Crystals that contain tantalum: formation energy and mean nearest-neighbour distance

In this example, 15 crystals that contain tantalum are compared. Their formation energy and mean nearest-neighbour distance were calculated with PET-OMat-S, using UPET. These results do not indicate whether each crystal can be made. Some of the crystals have so far been described only on paper.

<table>
<tr><th>crystal</th><th>formation energy (eV/atom)</th><th>mean nearest-neighbour distance (Å)</th></tr>
<tr><td>Ta3CN2 (Ama2)</td><td>-0.90</td><td>2.101</td></tr>
<tr><td>TaNbAsP (Pmm2)</td><td>-0.77</td><td>2.565</td></tr>
<tr><td>TaWCN (Pmm2)</td><td>-0.66</td><td>2.208</td></tr>
<tr><td>TaNb2B2 (P4/mbm)</td><td>-0.65</td><td>2.242</td></tr>
<tr><td>TaNbP4 (Cm)</td><td>-0.63</td><td>2.467</td></tr>
<tr><td>Ti3TaSi4 (Pmm2)</td><td>-0.44</td><td>2.659</td></tr>
<tr><td>TaRh6W (P4/mmm)</td><td>-0.43</td><td>2.723</td></tr>
<tr><td>Ta2NbSi3Ge3 (C2)</td><td>-0.36</td><td>2.622</td></tr>
<tr><td>Ti2TaRu4W (P4/mmm)</td><td>-0.35</td><td>2.696</td></tr>
<tr><td>ZrTaNbGa9 (Cm)</td><td>-0.30</td><td>2.710</td></tr>
<tr><td>ZrTa5NiGe2 (Amm2)</td><td>-0.28</td><td>2.640</td></tr>
<tr><td>TiTa3Si4 (Pm-3m)</td><td>-0.17</td><td>2.570</td></tr>
<tr><td>Ta2Ga3 (P4/m)</td><td>-0.14</td><td>2.670</td></tr>
<tr><td>TaMo (R-3m)</td><td>-0.11</td><td>2.774</td></tr>
<tr><td>Ta3Nb5 (Pmmm)</td><td>0.00</td><td>2.867</td></tr>
</table>

The largest mean nearest-neighbour distance in the table is found for Ta3Nb5 (2.867 Å), and the smallest mean nearest-neighbour distance for Ta3CN2 (2.101 Å). In general, the mean nearest-neighbour distance tends to be larger where the formation energy is higher. This is a tendency, not a strict rule. Not all crystals follow the trend, as TiTa3Si4 and TaRh6W show. The formation energy is higher for TiTa3Si4 (-0.17 eV/atom versus -0.43 eV/atom), but the mean nearest-neighbour distance of TiTa3Si4, 2.570 Å, is smaller than that of TaRh6W, 2.723 Å.